I calculated the transverse speed of sound, lattice parameter c and Poisson's ratio of 16 crystals of space group Cm that contain sulfur with r2SCAN, using the unnamed code, and put the results in the table below.

```
crystal        transverse speed of sound (km/s)   c (Å)  Poisson's ratio
Zn2HgSeS2                                  2.11  5.6929            0.329
Mg2HgSeS2                                  2.02  5.8131            0.355
ZnCd3Te2SeS                                1.77  6.1367            0.345
ZnHg2Te2S                                  1.58  6.1850            0.337
Cd3HgTe2SeS                                1.53  6.2608            0.360
ZnGaCuS3                                   2.93  6.5385            0.303
Cu2HgSiTeSeS2                              2.04  6.6835            0.331
GaCdCuS3                                   2.45  6.7759            0.332
Cu2HgGeTeSeS2                              1.99  6.8080            0.331
Cu2HgSnTeSeS2                              1.88  7.0249            0.341
CdCu2PbTeS3                                1.81  7.0472            0.355
Hg4SeS3                                    1.36  7.3325            0.383
Hg2SeS                                     1.33  7.4122            0.382
CdAg2PbTeS3                                1.47  7.4330            0.381
Hg4Se3S                                    1.31  7.4891            0.380
Sn4TeSe2S5                                 2.25  7.5782            0.246
```

ZnGaCuS3 has the highest transverse speed of sound in the table at 2.93 km/s, and Hg4Se3S has the lowest transverse speed of sound at 1.31 km/s. The Poisson's ratio and the transverse speed of sound run against each other fairly well: a higher Poisson's ratio mostly means a lower transverse speed of sound, with some exceptions. I'd point to Mg2HgSeS2 and ZnHg2Te2S as one exception. The Poisson's ratio is 0.355 for Mg2HgSeS2 and 0.337 for ZnHg2Te2S, while the transverse speed of sound is 2.02 km/s for Mg2HgSeS2 and 1.58 km/s for ZnHg2Te2S, so the transverse speed of sound of Mg2HgSeS2 is higher despite its higher Poisson's ratio. Replacing one element by the next one down its group (Cu2HgSiTeSeS2 2.04 km/s, Cu2HgGeTeSeS2 1.99 km/s, Cu2HgSnTeSeS2 1.88 km/s) lowers the transverse speed of sound every time.